We calculated the lattice parameter a and elastic constant C44 of 14 crystals of space group P3m1 that contain carbon with PET-MAD-S 1.6, using UPET 0.3.1. The table shows the results.

\begin{tabular}{lrr}
\hline
crystal & a (Å) & C44 (GPa) \\
\hline
Si5PbC6 & 3.1778 & 110.1 \\
Ge3C & 3.5792 & 52.2 \\
Ta2GeSnC2 & 3.4700 & 45.4 \\
GePb3C2 & 3.9403 & 25.2 \\
NbWSiC & 2.9684 & 183.1 \\
ZrV5CN5 & 2.8440 & 148.6 \\
SiPbC2 & 3.3993 & 71.2 \\
VWCN & 2.9418 & 160.9 \\
HfTiPC & 3.2747 & 85.1 \\
GeSn3C2 & 3.7387 & 40.3 \\
Hf2TaSi3C6 & 3.2838 & 49.3 \\
Si7SnC8 & 3.1458 & 130.3 \\
ZrSi2C3 & 3.2432 & 18.3 \\
Si5Ge2SnC4 & 3.3657 & 68.9 \\
\hline
\end{tabular}

The lattice parameter a of GePb3C2, 3.9403 Å, is the largest value in the table, and that of ZrV5CN5, 2.8440 Å, is the smallest. As a tendency, the elastic constant C44 decreases as the lattice parameter a increases, so crystals with a larger lattice parameter a mostly show a lower elastic constant C44. Ge3C and ZrSi2C3 break the pattern. The lattice parameter a is 3.5792 Å for Ge3C and 3.2432 Å for ZrSi2C3, yet the elastic constant C44 of Ge3C, 52.2 GPa, is higher than the 18.3 GPa of ZrSi2C3. HfTiPC and ZrSi2C3 have nearly the same lattice parameter a (3.2747 Å and 3.2432 Å) but clearly different elastic constants C44 (85.1 GPa and 18.3 GPa).